This table covers 14 magnesium-doped crystals. For each it gives maximum gap near the Fermi level and change in volume per atom, as calculated with PBEsol using VASP.

| crystal | crystal structure | defect | max. gap near the Fermi level (eV) | change in volume (%) |
|---|---|---|---|---|
| Cu2ZnSnSe4 | I-42m | Mg-doped, cell of 32 atoms | 0.221 | 2.3 |
| Si5Ge | I-4m2 | Mg-doped, cell of 30 atoms | 0.335 | 1.9 |
| Al2SbAs | P-4m2 | Mg-doped, cell of 32 atoms | 0.529 | 0.7 |
| LiAg2Br3 | Cmmm | Mg-doped, cell of 24 atoms | 0.682 | 0.8 |
| CdTe | zinc blende | Mg-doped, cell of 32 atoms | 0.747 | -0.1 |
| Al2InAs3 | P3m1 | Mg-doped, −1% biaxial strain in the (0001) plane, cell of 24 atoms | 0.810 | 1.1 |
| TiMnO3 | R3c | Mg-doped, cell of 40 atoms | 0.818 | -0.2 |
| Ga2InN3 | P3m1 | Mg-doped, cell of 24 atoms | 0.861 | -1.9 |
| Al3In2AsP4 | R3m | Mg-doped, cell of 40 atoms | 1.209 | -0.4 |
| Zn2SeS | R3m | Mg-doped, cell of 28 atoms | 1.518 | 1.2 |
| SrTiO3 | cubic perovskite | Mg-doped, cell of 40 atoms | 1.836 | -0.9 |
| LiAgCl2 | R-3m | Mg-doped, cell of 28 atoms | 2.115 | 1.4 |
| Sr2TaAlO6 | C2/m | Mg-doped, cell of 40 atoms | 3.692 | 1.9 |
| BaLiF3 | cubic perovskite | Mg-doped, cell of 40 atoms | 6.681 | 2.1 |

At 6.681 eV, the maximum gap near the Fermi level of Mg-doped BaLiF3 is the largest here. The maximum gap near the Fermi level of Mg-doped Cu2ZnSnSe4, 0.221 eV, is the smallest. The change in volume per atom and the maximum gap near the Fermi level show no clear relation here. The table can be split by whether the crystals contain lithium. The 3 that do have a mean maximum gap near the Fermi level of 3.159 eV. The others have a mean of 1.143 eV.